## Table of electron affinity and surface energy for films with (100) faces

The table lists electron affinity and surface energy for 10 films with (100) faces, calculated with PBE in VASP.

\begin{tabular}{lrrrr}
\hline
crystal & crystal structure & film & electron affinity (eV) & surface energy (J/m²) \\
\hline
Al5P4N(100) & Imm2 & 3.7 Å & 3.793 & 0.6 \\
YScN2(100) & P4/nmm & 8.4 Å & 2.773 & 2.3 \\
Rb2SnO2(100) & P2\_12\_12\_1 & 8.8 Å & 0.839 & 0.2 \\
LiP5(100) & Pna2\_1 & 5.3 Å & 3.891 & 0.6 \\
ZrHfO4(100) & P2\_1 & 15.3 Å & 3.728 & 1.5 \\
SrI2(100) & Pnma & 12.6 Å & 2.433 & 0.1 \\
HfTiO4(100) & C2/m & 10.3 Å & 3.692 & 0.9 \\
AlGaO3(100) & C2/m & 11.9 Å & 4.029 & 0.4 \\
ScAlN2(100) & C2/m & 6.6 Å & 2.746 & 1.0 \\
NaCuO2(100) & C2/m & 8.6 Å & 5.105 & 0.2 \\
\hline
\end{tabular}

The highest surface energy in the table belongs to YScN2(100) (2.3 J/m²), the lowest surface energy to SrI2(100) (0.1 J/m²). No clear relation between electron affinity and surface energy is seen in this table. Averaged over the 3 crystals that contain nitrogen, the surface energy is 1.3 J/m². Over the others it is 0.6 J/m². YScN2(100) and ScAlN2(100) have nearly the same electron affinity (2.773 eV and 2.746 eV), but their surface energy differs clearly: 2.3 J/m² and 1.0 J/m².